# Table of outward shift of the neighbours, defect formation energy and maximum shift of a host atom: tellurium vacancies

Calculated with PBE+D3(BJ) in GPAW, the outward shift of the neighbours, defect formation energy and maximum shift of a host atom of 9 tellurium vacancies are listed here.

| crystal | crystal structure | defect | mean outward shift of neighbours (Å) | defect formation energy (eV) | max. shift of a host atom (Å) |
|---|---|---|---|---|---|
| Mo4Te2Se3S3 | Pm | Te vacancy (site 1 of 2), cell of 23 atoms | −0.1 | 2.137 | 0.10 |
| WMoTe2S2 | P-6m2 | Te vacancy, −0.75% biaxial strain in the (0001) plane, cell of 23 atoms | −0.1 | 1.910 | 0.12 |
| WTeS | P-3m1 | Te vacancy, −2.25% biaxial strain in the (0001) plane, cell of 23 atoms | −0.1 | 1.744 | 0.13 |
| Ga4TeSe3 | P3m1 | Te vacancy, cell of 31 atoms | −0.3 | 1.946 | 0.33 |
| GaTlGe2Te2 | R3m | Te vacancy (next to 3 Tl), cell of 23 atoms | −0.2 | 0.864 | 1.19 |
| Ga4Te2SeS | P3m1 | Te vacancy (site 1 of 2), cell of 31 atoms | −0.3 | 2.095 | 0.31 |
| Hf2TeS3 | P3m1 | Te vacancy, cell of 23 atoms | 0.0 | 2.866 | 0.07 |
| GaInTeSe | P3m1 | Te vacancy (next to 3 Ga), cell of 31 atoms | −0.2 | 2.572 | 0.25 |
| HfTiTe4 | P-3m1 | Te vacancy (next to 3 Hf), cell of 23 atoms | 0.0 | 3.267 | 0.08 |

Broadly, maximum shift of a host atom falls as outward shift of the neighbours rises. The tendency fails for the Te vacancy in GaTlGe2Te2 and the Te vacancy in Ga4Te2SeS: outward shift of the neighbours −0.2 Å against −0.3 Å, maximum shift of a host atom 1.19 Å against 0.31 Å. The crystal with the larger outward shift of the neighbours, the Te vacancy in GaTlGe2Te2, has the larger maximum shift of a host atom. For the 4 crystals that contain gallium, the maximum shift of a host atom averages 0.52 Å. The remaining crystals average 0.10 Å.

Defect energies are for neutral defects, with atoms exchanged with the pure elements.